## Calculated band gaps of crystals of two elements

Calculations with rSCAN, run in VASP 6.6.1, supply the band gaps of the 14 crystals of two elements in the table. The structures we use had previously been relaxed with a different method, PBEsol. We derive the mean atomic mass from the formula rather than from the calculations.

| crystal | structure | mean atomic mass (u) | band gap (eV) |
|---|---|---|---|
| LiF | rock salt | 13.0 | 10.17 |
| Si3N4 | I-43d | 20.0 | 4.68 |
| AlN | wurtzite | 20.5 | 4.79 |
| TiO2 | P4_2/nmc | 26.6 | 2.83 |
| Sc2O3 | R-3c | 27.6 | 4.76 |
| Na2S3 | Cmc2_1 | 28.4 | 1.47 |
| VS | NiAs type | 41.5 | 0.00 |
| Al3Sn | P6_3/mmc | 49.9 | 0.00 |
| SiGe | P-6m2 | 50.4 | 0.55 |
| Ti3Cu | Cu3Au type | 51.8 | 0.00 |
| NiCu | Pmmn | 61.1 | 0.00 |
| NbMo | R-3m | 94.4 | 0.00 |
| HfC | rock salt | 95.3 | 0.00 |
| GaSb | wurtzite | 95.7 | 0.42 |

Crystals with a larger band gap tend to have a lower mean atomic mass. GaSb and VS run against this trend: GaSb has the larger band gap (0.42 eV against 0.00 eV), yet its mean atomic mass is higher, 95.7 u against 41.5 u.